## Calculated lattice parameter a and Young's modulus for crystals of the CsCl type

For 9 crystals of the CsCl type, the lattice parameter a and Young's modulus were calculated with r2SCAN in GPAW 26.7.0 and collected in the table below.

| crystal | a (Å) | Young's modulus (GPa) |
|---|---|---|
| CsAu | 4.285 | 20.3 |
| CsF | 3.634 | 32.8 |
| HfZn | 3.283 | 140.7 |
| MgAu | 3.278 | 90.2 |
| WMo | 3.163 | 368.3 |
| MgAg | 3.308 | 81.1 |
| ZnIr | 3.006 | 238.0 |
| RbAu | 4.100 | 23.1 |
| NaHg | 3.688 | 16.7 |

No crystal in the table exceeded WMo in Young's modulus, which came to 368.3 GPa, and none fell below NaHg, at 16.7 GPa. A larger lattice parameter a mostly went together with a lower Young's modulus. Compared with NaHg, CsAu had a larger lattice parameter a, 4.285 Å against 3.688 Å, but a higher Young's modulus, 20.3 GPa against 16.7 GPa, contrary to the tendency.